In this example we consider 9 point defects in crystals that contain oxygen. For each of them the maximum gap near the Fermi level, change in volume per atom and distance to the site's neighbours were calculated at the PBEsol level using VASP, and the results are collected in the following table.

| crystal | crystal structure | defect | max. gap near the Fermi level (eV) | change in volume (%) | mean distance to neighbours (Å) |
|---|---|---|---|---|---|
| HfTiO4 | I4_1md | Nb-doped, cell of 36 atoms | 2.44 | 1.1 | 1.995 |
| MgRh2O4 | spinel | Zn-doped, cell of 28 atoms | 0.78 | -0.2 | 2.001 |
| AlGaO3 | R-3 | 16.7% N | 2.59 | 2.3 | 2.004 |
| SrTiO3 | P4/mbm | H-doped, cell of 30 atoms | 2.02 | 0.0 | 2.012 |
| ScTaO4 | I-4m2 | N-doped, cell of 30 atoms | 1.50 | 0.5 | 2.112 |
| RbSn2P3O12 | R-3 | In-doped, cell of 36 atoms | 3.49 | 2.1 | 2.131 |
| Zr3HfO8 | P-42m | 8.33% Y | 4.08 | 0.9 | 2.230 |
| YNbO4 | P2/c | Lu-doped, cell of 24 atoms | 3.38 | -1.2 | 2.304 |
| BaTiO3 | Amm2 | 5.56% Cl | 1.82 | 4.0 | 2.340 |

Of the crystals in the table, BaTiO3 with 5.56% Cl has the largest change in volume per atom, 4.0 %, and Lu-doped YNbO4 has the smallest, -1.2 %. We find no clear connection between change in volume per atom and maximum gap near the Fermi level among these crystals.